Calculated minimum optical phonon frequency and mean nearest-neighbour distance for crystals that contain phosphorus

This table collects calculated minimum optical phonon frequency and mean nearest-neighbour distance for 7 crystals that contain phosphorus, obtained with PBE in the unnamed plane-wave code. The mean atomic mass was not calculated with the method above. It follows from the chemical formula.

\begin{tabular}{lrrr}
\hline
crystal & min. optical phonon at Γ (cm⁻¹) & mean nearest-neighbour distance (Å) & mean atomic mass (u) \\
\hline
Al5AsP4 (R3m) & 63.0 & 2.39 & 33 \\
Al2Ga3P5 (R3m) & 57.0 & 2.38 & 42 \\
Ga5AsP4 (R3m) & 51.2 & 2.39 & 55 \\
In5AsP4 (R3m) & 34.9 & 2.59 & 77 \\
In2PN (P-4m2) & 84.7 & 2.33 & 69 \\
Mg3P2 (Pn-3m) & -27.8 & 2.61 & 27 \\
Y3ZnTlP4 (P-43m) & 50.9 & 2.64 & 73 \\
\hline
\end{tabular}

As a tendency, the mean nearest-neighbour distance decreases as the minimum optical phonon frequency increases, so crystals with a higher minimum optical phonon frequency mostly show a smaller mean nearest-neighbour distance. Compared with Al2Ga3P5, Al5AsP4 has a higher minimum optical phonon frequency (63.0 cm⁻¹ against 57.0 cm⁻¹) but a larger mean nearest-neighbour distance (2.39 Å against 2.38 Å), which runs against the trend. The minimum optical phonon frequency ranges from -27.8 cm⁻¹ for Mg3P2 to 84.7 cm⁻¹ for In2PN. For Al5AsP4 63.0 cm⁻¹, Ga5AsP4 51.2 cm⁻¹, In5AsP4 34.9 cm⁻¹, one element goes down its group from crystal to crystal, and each step lowers the minimum optical phonon frequency. A negative entry in this phonon table represents an imaginary frequency. Where one appears, the structure cannot be stable in the given form.